Calculated values of bulk modulus and elastic constant C33 follow for 11 crystals that contain nickel. Method: PET-OMat-S. Program: UPET 0.3.1.

| crystal | bulk modulus (GPa) | C33 (GPa) |
|---|---|---|
| Ni2Bi3 (P-3m1) | 61.30 | 69.3 |
| Ni2SbAs (P-6m2) | 116.34 | 173.9 |
| MnNi2 (I4/mmm) | 131.71 | 189.8 |
| Ni3Cu7Ag2 (P-4m2) | 145.60 | 178.3 |
| MnCo2Ni4Pd (P-4m2) | 155.94 | 202.7 |
| NiPd (P-3m1) | 176.21 | 279.7 |
| CoNi2Cu (P-6m2) | 181.42 | 334.8 |
| Ni9PdPt2 (P4/mmm) | 199.79 | 273.2 |
| CoNiRu (P3m1) | 201.57 | 372.2 |
| NiPtRh2 (P3m1) | 226.65 | 354.9 |
| NiRu2 (CdI2 type) | 246.96 | 469.2 |

The elastic constant C33 and the bulk modulus broadly rise together in this table. Not every pair follows the tendency. MnNi2 has a higher elastic constant C33 than Ni3Cu7Ag2 (189.8 GPa and 178.3 GPa), but its bulk modulus is lower (131.71 GPa and 145.60 GPa).